Calculated values (LDA, Quantum ESPRESSO) of the density of states near the Fermi level and Fermi velocity are listed for 11 crystals that contain copper. Before these calculations, the structures had been relaxed with r2SCAN. Mean atomic mass: taken from the formula, not from the calculations.

```
crystal     structure  DOS within 0.2 eV of the Fermi level (states/eV per atom)  mean Fermi velocity (×10⁵ m/s)  mean atomic mass (u)
InCu2Sn          Cmmm                                                      0.339                           10.58                    90
Al3Cu      Cu3Au type                                                      0.345                           12.97                    36
Cu2AgSn         P-6m2                                                      0.417                            9.31                    88
InCu2N           R-3m                                                      0.505                            5.66                    64
CdCuSe2           R3m                                                      0.575                            4.05                    83
TiCu           P4/nmm                                                      0.622                            3.85                    56
CoCuSn2         P-3m1                                                      0.633                            5.65                    90
CuSe      zinc blende                                                      0.795                            5.37                    71
TiAlCu2        P4/mmm                                                      0.855                            3.86                    50
AlCoCu   half-Heusler                                                      0.908                            2.79                    50
CuO       zinc blende                                                      1.146                            2.84                    40
```

Of all entries, CuO has the highest density of states near the Fermi level and InCu2Sn the lowest: 1.146 states/eV per atom and 0.339 states/eV per atom. In most cases, the crystal with the higher Fermi velocity has the lower density of states near the Fermi level. An exception: the Fermi velocity of CoCuSn2 is higher than that of CdCuSe2 (5.65 ×10⁵ m/s against 4.05 ×10⁵ m/s), but its density of states near the Fermi level is higher (0.633 states/eV per atom against 0.575 states/eV per atom). Mean density of states near the Fermi level: 0.463 states/eV per atom for the 3 crystals that contain tin, 0.719 states/eV per atom for the rest.